## Calculated electron affinity and mean nearest-neighbour distance of films that contain cadmium

I run PBEsol calculations in GPAW 26.7.0 for 10 films that contain cadmium, and the table shows the resulting electron affinity and mean nearest-neighbour distance.

```
crystal,crystal structure,film,electron affinity (eV),mean nearest-neighbour distance (Å)
ZnCdSnO4(010),–,"10 Å, Zn at the surface",5.732,2.04
CdSnO3(0001),R-3,10.0 Å,4.764,2.08
MgCdS2(001),–,"10 Å, Cd at the surface",4.557,2.62
Na2CdSnTe4(100),I-42m,4.1 Å,4.171,2.92
Cd3Te2Se(100),Imm2,9.0 Å,4.004,2.65
CdSnTeSe(11-20),R3m,8.5 Å,3.906,2.72
Cd2PI(11-20),P3m1,6.5 Å,3.862,2.55
Cd2HgTeS2(11-20),P3m1,4.3 Å,3.743,2.50
ZnCdTe2(11-20),P3m1,6.6 Å,3.553,2.63
SrCdSbF(100),P4/nmm,6.6 Å,3.001,2.59
```

The mean nearest-neighbour distance is largest for Na2CdSnTe4(100), at 2.92 Å, and smallest for ZnCdSnO4(010), at 2.04 Å. Here the electron affinity and the mean nearest-neighbour distance seem unrelated, at least in any way the table makes clear. MgCdS2(001) has an electron affinity of 4.557 eV and SrCdSbF(100) one of 3.001 eV, although their mean nearest-neighbour distance is almost the same (2.62 Å and 2.59 Å).